**Results for crystals of space group P4/nmm: effective electron mass and band gap**

The values in this table were calculated, not taken from elsewhere: effective electron mass and band gap for 7 crystals of space group P4/nmm, from r2SCAN runs in VASP. The structures were not relaxed in these runs, as that had already been done with PBEsol.

\begin{tabular}{lrr}
\hline
crystal & electron mass (mₑ) & band gap (eV) \\
\hline
BaCdSbF & 0.195 & 0.6 \\
CuBiSeO & 0.203 & 0.7 \\
BaCdAsF & 0.256 & 1.3 \\
BaCdPF & 0.282 & 1.4 \\
NbNO5 & 0.729 & 2.5 \\
NbPO5 & 1.797 & 3.7 \\
NaLaMoO5 & 7.779 & 3.3 \\
\hline
\end{tabular}

NaLaMoO5 had the largest effective electron mass in the table (7.779 mₑ), and BaCdSbF had the smallest effective electron mass (0.195 mₑ). Crystals with a larger effective electron mass mostly had a larger band gap as well. This did not hold for NaLaMoO5 compared with NbPO5. With a larger effective electron mass of 7.779 mₑ against 1.797 mₑ, NaLaMoO5 still had a smaller band gap, 3.3 eV against 3.7 eV. Down one group, the effective electron mass decreased at each step, as the series BaCdPF 0.282 mₑ, BaCdAsF 0.256 mₑ, BaCdSbF 0.195 mₑ showed.

Calculations of this kind did not show whether all of these crystals can be made, and some of them exist only on paper.